For this sheet I ran PBE calculations in VASP on 16 point defects in crystals that contain sodium. The table gives the resulting change in volume per atom, maximum atomic spin moment and maximum gap near the Fermi level.

| crystal | crystal structure | defect | change in volume (%) | max. spin moment of an atom (μB) | max. gap near the Fermi level (eV) |
|---|---|---|---|---|---|
| NaYF4 | R-3m | 6.25% O | 0.46 | 0.65 | 5.40 |
| NaYC2O6 | C2 | Ga-doped, cell of 30 atoms | 5.51 | 0.46 | 3.96 |
| Na2WO4 | spinel | V-doped, cell of 28 atoms | −1.11 | 0.21 | 3.78 |
| NaMgBO3 | C2/c | 25% Ge | 8.49 | 0.25 | 2.57 |
| NaAuF4 | I4/mcm | Zn-doped, cell of 24 atoms | −2.90 | 0.20 | 2.13 |
| Na4AgCl5 | Immm | Te-doped, cell of 30 atoms | 3.14 | 0.27 | 2.11 |
| Na3BrO | Pm-3m | S-doped, cell of 40 atoms | −0.87 | 0.12 | 2.03 |
| Na2PtO3 | Fddd | Al-doped, cell of 24 atoms | −2.45 | 0.22 | 1.58 |
| KNaLi2Se2 | P4mm | Sb-doped, cell of 24 atoms | 4.17 | 0.27 | 1.09 |
| BaNaPdH3 | P6_3/mmc | Sr-doped, cell of 36 atoms | 1.79 | 0.06 | 1.04 |
| NaNbO3 | R3c | 16.7% N | 1.92 | 0.50 | 1.01 |
| NaTiCu3Se4 | P-43m | Cd-doped, cell of 36 atoms | 0.10 | 0.15 | 0.72 |
| Na2ZnGeO4 | C2/m | Cu-doped, cell of 32 atoms | −0.18 | 0.58 | 0.66 |
| Na3BN2 | P2_1/c | Ge-doped, cell of 24 atoms | 7.26 | 0.19 | 0.64 |
| Na2AgSb | Cmcm | 12.5% Ge | −1.31 | 0.19 | 0.38 |
| NaBiTeSe | P3m1 | Co-doped, cell of 32 atoms | −1.89 | 1.99 | 0.30 |

Sorting the crystals by maximum gap near the Fermi level does not bring their change in volume per atom into any recognisable order. The change in volume per atom is largest for NaMgBO3 with 25% Ge, with 8.49 %, and smallest for Zn-doped NaAuF4, with −2.90 %. Although Zn-doped NaAuF4 and Te-doped Na4AgCl5 have nearly equal maximum gaps near the Fermi level, 2.13 eV and 2.11 eV, their changes in volume per atom of −2.90 % and 3.14 % are clearly different.